### Crystals that contain tantalum: mean nearest-neighbour distance and formation energy

VASP was used with PBEsol to calculate mean nearest-neighbour distance and formation energy. The calculations cover 10 crystals that contain tantalum. The table below gives the results. Mean atomic masses are taken from the chemical formulas. They are not outputs of the calculations.

| crystal | mean nearest-neighbour distance (Å) | formation energy (eV/atom) | mean atomic mass (u) |
|---|---|---|---|
| BaTaSbO6 (P312) | 2.079 | −2.504 | 59.56 |
| Ta3Nb4VC4 (P3m1) | 2.155 | −0.569 | 84.45 |
| TaNb5N6 (C2/m) | 2.157 | −1.216 | 60.79 |
| TaWCN (Cm) | 2.176 | −0.709 | 97.70 |
| Ta6CN5 (P2/m) | 2.176 | −1.015 | 97.31 |
| TaMoCN (P3m1) | 2.186 | −0.557 | 75.73 |
| Hf2TaNbN4 (P3m1) | 2.199 | −1.605 | 85.86 |
| Ta2Nb4Se15 (Cm) | 2.507 | −0.477 | 91.34 |
| TaNbMo4 (F-43m) | 2.757 | 0.080 | 109.61 |
| TaNbSb4 (P2/c) | 2.838 | −0.264 | 126.82 |

For TaNbSb4, the mean nearest-neighbour distance is 2.838 Å. No other crystal in the table reaches this value. At the other end, BaTaSbO6 has the smallest mean nearest-neighbour distance, 2.079 Å. In this table, a larger mean nearest-neighbour distance tends to go with a higher mean atomic mass. The tendency has exceptions. Hf2TaNbN4 and TaWCN are an example of an exception. Although the mean nearest-neighbour distance of Hf2TaNbN4 is larger, at 2.199 Å against 2.176 Å, its mean atomic mass is lower, at 85.86 u against 97.70 u. TaNb5N6 and Ta6CN5 stand close together in mean nearest-neighbour distance, at 2.157 Å and 2.176 Å. In mean atomic mass they are clearly apart, at 60.79 u and 97.31 u.